**Fermi velocity, mean nearest-neighbour distance and density of states near the Fermi level of elemental crystals**

We collect here the Fermi velocity, mean nearest-neighbour distance and density of states near the Fermi level of 7 elemental crystals. BLYP calculations in Quantum ESPRESSO provide every value.

\begin{tabular}{lrrrr}
\hline
crystal & structure & mean Fermi velocity (×10⁵ m/s) & mean nearest-neighbour distance (Å) & DOS within 0.2 eV of the Fermi level (states/eV per atom) \\
\hline
Li & bcc & 8.279 & 2.968 & 0.485 \\
Fe & bcc & 3.661 & 2.499 & 1.034 \\
Ir & fcc & 7.237 & 2.782 & 1.043 \\
Ru & fcc & 6.392 & 2.735 & 1.204 \\
Co & bcc & 3.047 & 2.469 & 1.597 \\
Mn & bcc & 2.488 & 2.454 & 2.116 \\
Ru & bcc & 3.360 & 2.687 & 2.228 \\
\hline
\end{tabular}

On the whole, the mean nearest-neighbour distance grows with the Fermi velocity: where the Fermi velocity is higher, the mean nearest-neighbour distance is mostly larger too. One exception involves Fe and Ru (bcc). Although Fe has the higher Fermi velocity, with 3.661 ×10⁵ m/s against 3.360 ×10⁵ m/s, its mean nearest-neighbour distance of 2.499 Å is smaller than that of Ru (bcc), 2.687 Å. Of all entries, Li shows the largest mean nearest-neighbour distance (2.968 Å), while Mn shows the smallest (2.454 Å).